The following table gives the minimum direct gap and effective hole mass for 9 crystals that contain germanium. These values come from LDA calculations carried out in CP2K 2026.2. The calculations start from structures previously relaxed with PBEsol.

| crystal | structure | minimum direct gap (eV) | hole mass (mₑ) |
|---|---|---|---|
| SiGe3O8 | C2 | 3.66 | 2.50 |
| Ge2OF2 | P4_2/nmc | 2.69 | 0.85 |
| Ge3N2O3 | Cmc2_1 | 1.23 | 0.93 |
| SiGe5N8 | Pm | 2.51 | 1.49 |
| Ge3N4 | P31c | 2.42 | 1.39 |
| PbGeO3 | C2/m | 1.37 | 0.57 |
| MgGe2SnN4 | Cm | 1.39 | 0.79 |
| Mg2Ge2N3Cl3 | R3 | 1.73 | 0.95 |
| Si3Ge3N8 | Pm | 3.65 | 1.19 |

A larger minimum direct gap is, in most cases, accompanied by a larger effective hole mass. Compared with Ge3N4, Ge2OF2 has a larger minimum direct gap (2.69 eV against 2.42 eV) but a smaller effective hole mass (0.85 mₑ against 1.39 mₑ), contrary to the trend. Although their minimum direct gap is almost equal, at 3.66 eV for SiGe3O8 and 3.65 eV for Si3Ge3N8, the two differ clearly in effective hole mass: 2.50 mₑ against 1.19 mₑ.